## Work function and density of states near the Fermi level for films with (001) faces

We calculated the work function and density of states near the Fermi level of 9 films with (001) faces with PBE, using CP2K 2026.2. The values are collected below.

| crystal | crystal structure | film | work function (eV) | DOS within 0.2 eV of the Fermi level (states/eV per atom) |
|---|---|---|---|---|
| NbPS(001) | Immm | 12.0 Å | 5.2 | 0.3 |
| Cu2Au2SnSb(001) | – | 13 Å, Sb at the surface | 4.7 | 0.3 |
| In2Au(001) | – | 14 Å, Au at the surface | 4.8 | 0.4 |
| PtBi2(001) | Pa-3 | 10.3 Å | 4.2 | 0.4 |
| GaAu(001) | – | 10 Å, Ga at the surface | 4.3 | 0.5 |
| Ti2NbN3(001) | Immm | 4.6 Å | 3.3 | 0.6 |
| Ta3Si4Ge2(001) | C2 | 6.7 Å | 4.3 | 0.8 |
| NbW2Mo4(001) | – | 10 Å, Nb at the surface | 3.3 | 0.9 |
| PtRh2(001) | – | 12 Å, Pt at the surface | 5.6 | 1.6 |

In this set, the density of states near the Fermi level does not follow the work function in any clear way. Crystals that contain niobium (3 of them) average 3.9 eV in work function, compared with 4.7 eV for the remaining entries.